Listed in the table are the band gaps of 11 crystals that contain lithium, computed with SCAN using the GPAW 26.7.0 code. The structures themselves come from an earlier relaxation with r2SCAN, not from the method used for the properties. The mean atomic mass was not obtained from the calculations but simply worked out from each formula.

```
crystal      structure  mean atomic mass (u)  band gap (eV)
LiZnGa2           P2/m                  52.9           0.00
Li3TaSe3S          R3m                  58.8           3.03
LiLaZrHfO6         I-4                  51.2           4.33
LiAsH6             R-3                  11.0           0.78
LiAsCl6            R-3                  36.8           1.45
RbLiSe          P4/nmm                  57.1           2.91
Li3N         ReO3 type                   8.7           1.16
Li2LaYCu4P4      P-3m1                  51.6           0.00
Li3Sb            Fm-3m                  35.6           1.03
Li6BiSb         P4/mmm                  46.5           0.57
LiYCu2P2         P-3m1                  47.5           0.00
```

If you compare the mean atomic mass with the band gap crystal by crystal, no clear trend appears.